The table below lists the effective hole mass and minimum direct gap of 9 crystals of space group I-4, calculated with AM05 in SIESTA 5.4.2. Unlike the other columns, the mean atomic mass comes from the formula alone and not from the calculations. The calculations say nothing about whether all of these crystals can be made. A number of them are known only in theory.

| crystal | mean atomic mass (u) | hole mass (mₑ) | minimum direct gap (eV) |
|---|---|---|---|
| Sc2AlGaN4 | 30.33 | 2.7 | 2.855 |
| LaScNb2O8 | 41.47 | 1.7 | 3.448 |
| Y2AlGaN4 | 41.32 | 1.1 | 2.710 |
| CaIn2Te4 | 111.45 | 1.1 | 1.524 |
| Na2AlGaS4 | 33.87 | 0.7 | 3.170 |
| NaAl2AgTe4 | 86.90 | 0.4 | 1.575 |
| LiAl2AgTe4 | 84.90 | 0.4 | 1.895 |
| AlGaIn2N4 | 47.80 | 0.4 | 1.068 |
| AlGaAu2S4 | 77.36 | 0.3 | 0.538 |

In general, the effective hole mass tends to be larger where the minimum direct gap is larger, though not in every case. LiAl2AgTe4 goes against this trend. Its minimum direct gap is larger than that of CaIn2Te4, 1.895 eV against 1.524 eV. Yet its effective hole mass is smaller, 0.4 mₑ against 1.1 mₑ. Of all entries, AlGaAu2S4 has the smallest minimum direct gap at 0.538 eV, and LaScNb2O8 the largest at 3.448 eV.